Computed outward shift of the neighbours and defect formation energy across zinc vacancies in crystals that contain oxygen

Below are 19 zinc vacancies in crystals that contain oxygen. For each, the table gives outward shift of the neighbours and defect formation energy, calculated with PBEsol in VASP 6.6.1.

<table>
<tr><th>crystal</th><th>crystal structure</th><th>defect</th><th>mean outward shift of neighbours (Å)</th><th>defect formation energy (eV)</th></tr>
<tr><td>ZnBe3SeO3</td><td>Pm</td><td>Zn vacancy, cell of 31 atoms</td><td>0.1</td><td>0.986</td></tr>
<tr><td>ZnSiO3</td><td>R32</td><td>Zn vacancy, cell of 39 atoms</td><td>0.0</td><td>4.512</td></tr>
<tr><td>Mg2ZnO3</td><td>Immm</td><td>Zn vacancy, +1.5% biaxial strain in the (001) plane, cell of 29 atoms</td><td>0.1</td><td>4.879</td></tr>
<tr><td>ZnBe3O4</td><td>I-42m</td><td>Zn vacancy, +0.5% biaxial strain in the (001) plane, cell of 31 atoms</td><td>0.1</td><td>5.107</td></tr>
<tr><td>Zn2CdO3</td><td>P6_3mc</td><td>Zn vacancy (site 2 of 2), cell of 35 atoms</td><td>0.3</td><td>5.265</td></tr>
<tr><td>Mg4ZnO5</td><td>R-3m</td><td>Zn vacancy, cell of 39 atoms</td><td>0.1</td><td>5.456</td></tr>
<tr><td>Zn4CdO5</td><td>R3m</td><td>Zn vacancy (site 2 of 4), cell of 29 atoms</td><td>0.2</td><td>5.464</td></tr>
<tr><td>MgZn5O6</td><td>P3m1</td><td>Zn vacancy (site 2 of 5), cell of 35 atoms</td><td>0.3</td><td>5.495</td></tr>
<tr><td>MgZn3O4</td><td>P3m1</td><td>Zn vacancy (site 1 of 3), cell of 31 atoms</td><td>0.2</td><td>5.613</td></tr>
<tr><td>MgZn2O3</td><td>P3m1</td><td>Zn vacancy (site 2 of 4), cell of 35 atoms</td><td>0.3</td><td>5.645</td></tr>
<tr><td>Mg2Zn3O5</td><td>R3m</td><td>Zn vacancy (site 3 of 3), cell of 29 atoms</td><td>0.2</td><td>5.665</td></tr>
<tr><td>MgZnCd2O4</td><td>P3m1</td><td>Zn vacancy, cell of 31 atoms</td><td>0.2</td><td>5.710</td></tr>
<tr><td>Mg3Zn4O7</td><td>R3m</td><td>Zn vacancy (site 1 of 4), cell of 41 atoms</td><td>0.3</td><td>5.713</td></tr>
<tr><td>Ba2ZnMoO6</td><td>Fm-3m</td><td>Zn vacancy, cell of 39 atoms</td><td>0.1</td><td>5.865</td></tr>
<tr><td>ScZnGaO4</td><td>R3m</td><td>Zn vacancy, cell of 27 atoms</td><td>0.2</td><td>5.987</td></tr>
<tr><td>LiNbZnO4</td><td>P4_122</td><td>Zn vacancy, cell of 27 atoms</td><td>0.1</td><td>6.381</td></tr>
<tr><td>Zn2Al3GaO8</td><td>R-3m</td><td>Zn vacancy, cell of 27 atoms</td><td>0.1</td><td>6.498</td></tr>
<tr><td>ZnIn2O4</td><td>spinel</td><td>Zn vacancy, cell of 27 atoms</td><td>0.2</td><td>6.523</td></tr>
<tr><td>ZnGa2O4</td><td>spinel</td><td>Zn vacancy, cell of 27 atoms</td><td>0.1</td><td>6.540</td></tr>
</table>

The Zn vacancy in ZnGa2O4 has the highest defect formation energy in the table, at 6.540 eV. The Zn vacancy in ZnBe3SeO3 has the lowest defect formation energy, at 0.986 eV. Knowing the defect formation energy of a crystal here does not help predict its outward shift of the neighbours. A mean defect formation energy of 6.342 eV holds for the 3 crystals that contain gallium. The remaining crystals average 5.267 eV.

For these defects, the charge is zero. Their energies are given for exchange of atoms with the pure elements.